## Density of states near the Fermi level and formation energy for a set of crystals of four elements

All entries are calculated values: the density of states near the Fermi level and formation energy of 10 crystals of four elements, computed with PBEsol using VASP.

| crystal | DOS within 0.2 eV of the Fermi level (states/eV per atom) | formation energy (eV/atom) |
|---|---|---|
| V2Ga2Fe3Co (R3m) | 0.692 | -0.3521 |
| Al2Ni6BiSb (Pmm2) | 0.544 | -0.1395 |
| ZrTiMo2N4 (Pmm2) | 0.517 | -1.1349 |
| Zr2TiNbN4 (P-6m2) | 0.407 | -1.7272 |
| TiTaAlC (P-6m2) | 0.346 | -0.7106 |
| In2NiCu2Ag3 (R3m) | 0.304 | 0.0174 |
| Sr2ZrNbO6 (P4/m) | 0.252 | -3.1650 |
| Al2Ga3Bi2P3 (R3m) | 0.139 | -0.0933 |
| GaBAsP (P3m1) | 0.115 | 0.0302 |
| Li3Cu3AsP (P3m1) | 0.066 | -0.3683 |

Neither a rising nor a falling trend of the density of states near the Fermi level with the formation energy can be identified in these data.